### Calculated lattice parameter a and density of crystals of space group P4/mmm that contain chlorine

WC calculations in SIESTA 5.4.2 give the lattice parameter a and density shown below for 6 crystals of space group P4/mmm that contain chlorine.

```json
[
  {"crystal": "CsPbBr2Cl", "a (Å)": 5.9145, "density (g/cm³)": 4.52},
  {"crystal": "SrCaPCl", "a (Å)": 4.2981, "density (g/cm³)": 3.05},
  {"crystal": "CsKICl", "a (Å)": 5.1324, "density (g/cm³)": 3.07},
  {"crystal": "KNaCl2", "a (Å)": 4.2320, "density (g/cm³)": 2.06},
  {"crystal": "NaAgCl2", "a (Å)": 3.8908, "density (g/cm³)": 4.03},
  {"crystal": "NaAuCl2", "a (Å)": 3.9024, "density (g/cm³)": 5.80}
]
```

CsPbBr2Cl shows the largest lattice parameter a here (5.9145 Å), while NaAgCl2 shows the smallest (3.8908 Å). No clear link between the density and the lattice parameter a appears here. Crystals that contain sodium (3 in all) average 4.0084 Å in lattice parameter a, against 5.1150 Å for the remaining ones.